A look at crystals of space group Immm through their density, formation energy and volume per atom

What follows is a table of 10 crystals of space group Immm. For each, the density, formation energy and volume per atom come from calculations with r2SCAN, carried out in the unnamed plane-wave code.

```
crystal,density (g/cm³),formation energy (eV/atom),volume per atom (Å³)
Zr2GeO6,6.247,-2.74,10.37
Mg2NiO3,4.682,-2.38,9.18
Mg2NbO3,5.255,-2.33,9.98
SiGe2SnO8,6.034,-2.02,9.63
Th2ZnN3,10.600,-1.38,14.92
Sc3In2N5,6.072,-1.26,11.88
CdPb2TeSe2,7.779,-0.58,28.90
ZnPb2TeSe2,7.763,-0.48,27.28
HgPb2TeSe2,8.551,-0.41,29.15
AlMo3,8.508,-0.11,15.36
```

The density and the volume per atom are broadly linked, in that crystals with a higher density mostly show a larger volume per atom. Compare Th2ZnN3 and CdPb2TeSe2: the density is higher for Th2ZnN3 (10.600 g/cm³, against 7.779 g/cm³), while the volume per atom is smaller (14.92 Å³, against 28.90 Å³).

Density is nothing more than the mean atomic mass divided by the volume per atom. For masses in u and volumes in Å³, the conversion to g/cm³ is a multiplication by 1.6605. The volume per atom ranges from 9.18 Å³ for Mg2NiO3 up to 29.15 Å³ for HgPb2TeSe2. Although HgPb2TeSe2 and AlMo3 share almost the same density, 8.551 g/cm³ and 8.508 g/cm³, the volume per atom of HgPb2TeSe2 is 29.15 Å³ and that of AlMo3 is 15.36 Å³. A calculation of this sort does not reveal whether all of these crystals can be synthesised. Several may exist only on paper.